The maximum atomic spin moment and maximum gap near the Fermi level in this table belong to 13 point defects in crystals that contain nitrogen and result from calculations with PBE+D3 in CP2K. The structures come from an earlier relaxation with PBEsol, not with the method used here.

```
crystal     crystal structure                                                                               defect  max. spin moment of an atom (μB)  max. gap near the Fermi level (eV)
SrSi6N8                  Imm2                                                                              12.5% C                              0.77                               1.814
Li4NF                  I4_1/a                                                          F vacancy, cell of 23 atoms                              0.30                               0.259
AlGaIn2N4                 I-4  In vacancy (site 1 of 2), +1.5% biaxial strain in the (001) plane, cell of 31 atoms                              0.27                               0.246
Si3N4                  P6_3/m                                            N vacancy (site 1 of 2), cell of 41 atoms                              0.27                               2.376
InAlN2                   P3m1                                                     N interstitial, cell of 37 atoms                              0.44                               0.566
Mg2SiSnN4                 I-4                                                           Ga-doped, cell of 32 atoms                              0.18                               2.163
GaAl3N4                 P-43m                                                                                25% C                              0.56                               1.755
GaAlN2                   C222            N interstitial, −1.5% biaxial strain in the (110) plane, cell of 33 atoms                              0.43                               1.243
Si2N2O                 Cmc2_1                                                          N vacancy, cell of 29 atoms                              0.46                               1.703
La3Al3N2O6                 Cm                                           Al vacancy (3-fold site), cell of 27 atoms                              0.35                               2.346
AlBN2                  Pmc2_1                                                                             12.5% Hg                              0.32                               3.279
AlN                  wurtzite               Al vacancy, +2.4% biaxial strain in the (0001) plane, cell of 47 atoms                              0.70                               2.804
GaInN2                     Cm                                                     N interstitial, cell of 37 atoms                              0.45                               0.398
```

The maximum atomic spin moment is largest for SrSi6N8 with 12.5% C, at 0.77 μB, and smallest for Ga-doped Mg2SiSnN4, at 0.18 μB. Knowing the maximum gap near the Fermi level of a crystal here tells you little about its maximum atomic spin moment.